Calculated energy above the bulk, layer spacing and mean nearest-neighbour distance of sheets that contain selenium

We calculated the energy above the bulk, layer spacing and mean nearest-neighbour distance of 9 sheets that contain selenium with SevenNet-0+D3(BJ), using SevenNet, and collect the results here.

| crystal | form | energy above the bulk (J/m²) | layer spacing (Å) | mean nearest-neighbour distance (Å) |
|---|---|---|---|---|
| AlAuSe2 | 2 layers | 0.51 | 5.48 | 2.44 |
| W2MoSe3S3 | 2 layers | 0.53 | 6.19 | 2.44 |
| Mo2TeSeS2 | 2 layers | 0.51 | 6.58 | 2.47 |
| Ga2TeSe | 2 layers | 0.33 | 8.16 | 2.50 |
| In3Se2S | 2 layers | 0.28 | 8.37 | 2.60 |
| GaIn3TeSe3 | 2 layers | 0.29 | 8.43 | 2.61 |
| HfSe2 | 3 layers | 0.47 | 6.03 | 2.67 |
| InSb3Te5Se | 2 layers | 0.42 | 9.86 | 2.96 |
| Bi2Sb2Te5Se | 3 layers | 0.40 | 10.07 | 3.02 |

The layer spacing is largest for Bi2Sb2Te5Se, with 10.07 Å, and smallest for AlAuSe2, with 5.48 Å. As a rule, the layer spacing is larger where the mean nearest-neighbour distance is larger, with some exceptions. One exception is HfSe2, with a mean nearest-neighbour distance of 2.67 Å and a layer spacing of 6.03 Å, compared with Ga2TeSe, with a mean nearest-neighbour distance of 2.50 Å and a layer spacing of 8.16 Å. Its mean nearest-neighbour distance is larger, but its layer spacing is smaller. If we split the table, the 5 crystals that contain tellurium come to a mean layer spacing of 8.62 Å, compared with 6.52 Å for the remaining ones.